### Computed elastic constant C13 and transverse speed of sound for crystals of space group R3m

The following table gives the elastic constant C13 and transverse speed of sound for 10 crystals of space group R3m. Every entry is the result of a MACE-MPA-0 calculation performed with MACE.

\begin{tabular}{lrr}
\hline
crystal & C13 (GPa) & transverse speed of sound (km/s) \\
\hline
Hf2NbCr2N5 & 175 & 3.3 \\
Cr3PO7 & 124 & 2.9 \\
WGeC2 & 151 & 2.7 \\
Ti2NiPtGe2 & 106 & 2.6 \\
HfWSiC & 88 & 2.3 \\
MgZnSe2 & 30 & 2.3 \\
EuGdO2 & 49 & 2.2 \\
K4ZnAsP & 7 & 1.9 \\
Y2Pt2SbAs & 76 & 1.9 \\
Ge4TeSe3 & 25 & 1.7 \\
\hline
\end{tabular}

No crystal in the table exceeds Hf2NbCr2N5 in transverse speed of sound (3.3 km/s), and none falls below Ge4TeSe3 (1.7 km/s). Looking down the table, I see that the crystals with a higher elastic constant C13 mostly show a higher transverse speed of sound too. I note an exception in Y2Pt2SbAs and MgZnSe2. Although Y2Pt2SbAs has a higher elastic constant C13 (76 GPa) than MgZnSe2 (30 GPa), its transverse speed of sound of 1.9 km/s is lower than the 2.3 km/s found for MgZnSe2. Calculations of this kind do not show whether all of these crystals can be made, and some of them exist only on paper.